**Calculated values: formation energy, minimum optical phonon frequency and volume per atom of crystals of space group I-4m2**

All values in the table were calculated with PET-OMat-S in UPET 0.3.1 and give the formation energy, minimum optical phonon frequency and volume per atom of 6 crystals of space group I-4m2.

| crystal | formation energy (eV/atom) | min. optical phonon at Γ (cm⁻¹) | volume per atom (Å³) |
|---|---|---|---|
| InGeSbS4 | −0.235 | −140.01 | 22.744 |
| AlGa2In2As5 | −0.307 | 45.95 | 25.974 |
| Ga2InBi3 | 0.047 | 22.22 | 35.986 |
| NbNiSi2 | −0.367 | −153.82 | 13.604 |
| Zn3Se2S | −0.739 | 65.67 | 22.440 |
| Al2InAsN2 | −0.402 | 122.69 | 15.985 |

Ga2InBi3 has the largest volume per atom in the table (35.986 Å³), and NbNiSi2 has the smallest volume per atom (13.604 Å³). The crystals with a higher formation energy mostly also have a larger volume per atom. NbNiSi2 runs against this tendency: its formation energy is higher than that of Zn3Se2S (−0.367 eV/atom vs. −0.739 eV/atom), but its volume per atom is smaller (13.604 Å³ vs. 22.440 Å³).

Where a frequency is negative, it stands for an imaginary mode, and the structure is then not stable in this form.